The mean nearest-neighbour distance, minimum optical phonon frequency and maximum zone-centre phonon frequency without LO shift shown here for 8 crystals of space group Pm-3m were obtained by calculation, with LDA as the method and CP2K as the program.

| crystal | mean nearest-neighbour distance (Å) | min. optical phonon at Γ (cm⁻¹) | max. phonon at Γ, no LO shift (cm⁻¹) |
|---|---|---|---|
| LaAl6 | 2.6367 | −103.27 | 599 |
| SnPb3S4 | 2.8883 | −65.36 | 138 |
| CaB6 | 1.8466 | 123.18 | 1315 |
| LaB6 | 1.8391 | 189.23 | 1291 |
| Ti3InC | 2.2535 | 170.53 | 677 |
| AlNi3C | 1.9983 | 105.20 | 689 |
| LaGa6 | 2.5253 | −78.57 | 413 |
| Sc3InN4 | 2.2438 | 158.32 | 552 |

The largest mean nearest-neighbour distance in the table belongs to SnPb3S4, at 2.8883 Å, and the smallest to LaB6, at 1.8391 Å. On the whole, crystals with a larger mean nearest-neighbour distance have a lower maximum zone-centre phonon frequency without LO shift, though there are exceptions. One exception is LaAl6 compared with LaGa6. Although the mean nearest-neighbour distance of LaAl6 is larger, at 2.6367 Å against 2.5253 Å, its maximum zone-centre phonon frequency without LO shift of 599 cm⁻¹ is higher than the 413 cm⁻¹ of LaGa6. Where a frequency in the table carries a minus sign, it stands for an imaginary mode. Such a mode indicates that the structure, as given, is not stable.